This table holds the density and elastic constant C13 that I calculated for 10 crystals of space group P-6m2. The calculations were done with SevenNet-l3i5 in SevenNet.

\begin{tabular}{lrr}
\hline
crystal & density (g/cm³) & C13 (GPa) \\
\hline
Mg3CuS4 & 2.71 & 41.0 \\
LiZnB2 & 3.80 & 10.5 \\
EuAl9PdRh & 4.44 & 66.8 \\
Ca3TiBi2C & 5.48 & 39.2 \\
Ti6BiSb & 7.03 & 101.9 \\
ZnCr4SnC2 & 7.19 & 106.2 \\
ZnAlCu12Bi2 & 9.15 & 87.8 \\
Ta2V3C5 & 9.43 & 123.3 \\
Ta2NbVC4 & 10.27 & 98.6 \\
Co2AuSn & 10.55 & 93.3 \\
\hline
\end{tabular}

Sorting by density shows a tendency: the crystals with a higher density mostly have a higher elastic constant C13. An exception is Co2AuSn: its density (10.55 g/cm³) is higher than that of ZnCr4SnC2 (7.19 g/cm³), yet its elastic constant C13 (93.3 GPa) is lower than that of ZnCr4SnC2 (106.2 GPa). I also find the tendency broken by ZnAlCu12Bi2 and Ti6BiSb. The density of ZnAlCu12Bi2 is higher, 9.15 g/cm³ compared with 7.03 g/cm³, but its elastic constant C13 of 87.8 GPa is lower than the 101.9 GPa of Ti6BiSb. Of all the crystals, Co2AuSn has the highest density, at 10.55 g/cm³, and Mg3CuS4 has the lowest, at 2.71 g/cm³.

Some of these crystals exist only on paper, and calculations like these do not show whether they can all be made.